### A table of formation energy and volume per atom for crystals that contain silicon

Below are calculated values of the formation energy and volume per atom for 11 crystals that contain silicon, obtained with PBE in VASP 6.6.1.

```json
[
  {"crystal": "ZrTiSiGe", "structure": "Pm", "formation energy (eV/atom)": -0.75, "volume per atom (Å³)": 16.98},
  {"crystal": "Zr2VCo3Si3", "structure": "Amm2", "formation energy (eV/atom)": -0.72, "volume per atom (Å³)": 13.84},
  {"crystal": "Hf2TiMoSi2", "structure": "P2_1/m", "formation energy (eV/atom)": -0.72, "volume per atom (Å³)": 16.94},
  {"crystal": "Ni2Pd2Pt2Si3", "structure": "Amm2", "formation energy (eV/atom)": -0.59, "volume per atom (Å³)": 13.77},
  {"crystal": "SmHo2Mn2Si7", "structure": "Amm2", "formation energy (eV/atom)": -0.53, "volume per atom (Å³)": 17.29},
  {"crystal": "V3Mn3Si2Ge", "structure": "Ima2", "formation energy (eV/atom)": -0.37, "volume per atom (Å³)": 12.70},
  {"crystal": "Fe4MoSiB", "structure": "Cmc2_1", "formation energy (eV/atom)": -0.25, "volume per atom (Å³)": 11.10},
  {"crystal": "CaMn3Si7", "structure": "R-3c", "formation energy (eV/atom)": -0.17, "volume per atom (Å³)": 14.66},
  {"crystal": "K3NiSi4", "structure": "Pmmn", "formation energy (eV/atom)": -0.06, "volume per atom (Å³)": 28.12},
  {"crystal": "TaSi4C5", "structure": "Imm2", "formation energy (eV/atom)": -0.06, "volume per atom (Å³)": 11.21},
  {"crystal": "Zr2Si3Ge3C2", "structure": "Imm2", "formation energy (eV/atom)": 0.10, "volume per atom (Å³)": 17.27}
]
```

We see no clear connection between the formation energy and the volume per atom among these crystals.

Calculations of this kind leave open whether every crystal here can be made, and some of them exist only on paper.